### Crystals of space group P6_3/mmc, with calculated density, volume per atom and formation energy

Listed here are 13 crystals of space group P6_3/mmc together with their density, volume per atom and formation energy. The values were computed with PBEsol in the unnamed plane-wave code. The mean atomic mass requires no calculation of the kind described here. It is fixed by the formula.

| crystal | density (g/cm³) | mean atomic mass (u) | volume per atom (Å³) | formation energy (eV/atom) |
|---|---|---|---|---|
| IrB2 | 12.6 | 71 | 9.39 | -0.08 |
| Ni2Si | 7.6 | 48 | 10.62 | -0.58 |
| Fe3Re | 13.4 | 88 | 10.97 | -0.10 |
| Ti2SiN | 4.8 | 34 | 12.02 | -1.37 |
| MnGaNi | 8.4 | 61 | 12.12 | -0.25 |
| MnRuGe | 9.6 | 76 | 13.18 | -0.14 |
| Ti3Bi | 8.1 | 88 | 18.02 | -0.16 |
| MgScGe | 4.2 | 47 | 18.58 | -0.51 |
| YAl3 | 3.7 | 42 | 19.17 | -0.46 |
| LiSnPb | 7.2 | 111 | 25.60 | -0.13 |
| In3Ag | 7.2 | 113 | 26.19 | 0.10 |
| KHgAs | 5.9 | 105 | 29.38 | -0.36 |
| Sr3Ca | 2.6 | 76 | 49.24 | 0.01 |

The largest volume per atom in the table is that of Sr3Ca, at 49.24 Å³, and the smallest is that of IrB2, at 9.39 Å³. A higher density mostly goes together with a smaller volume per atom in this table. MnRuGe and Ni2Si do not follow the tendency. The density is 9.6 g/cm³ for MnRuGe and 7.6 g/cm³ for Ni2Si, so higher for MnRuGe, while the volume per atom of MnRuGe (13.18 Å³) is larger than that of Ni2Si (10.62 Å³). That MnRuGe is denser than Ni2Si, while having the larger volume per atom, is explained by the masses of its atoms. They average 76 u, compared with 48 u in Ni2Si, and this outweighs the difference in volume.